We start with a table of 11 crystals of space group I4/mmm. Its columns show the formation energy and density of states near the Fermi level, each calculated with VASP at the PBE level.

```
crystal,formation energy (eV/atom),DOS within 0.2 eV of the Fermi level (states/eV per atom)
LiAu2As2,-0.090,0.236
AlAu2,-0.324,0.239
LiCu3,-0.044,0.309
Pd2BC2,0.764,0.351
TiGa3,-0.371,0.379
Ta2S5,-0.515,0.435
AlNi2Cu2,-0.269,0.465
Nb2Si2C3,0.438,0.506
Fe4Ni,0.023,0.799
Cu3Pd5,-0.080,0.816
La2Sb,-0.911,1.368
```

Sorting the table by density of states near the Fermi level does not put the formation energy into any recognisable order.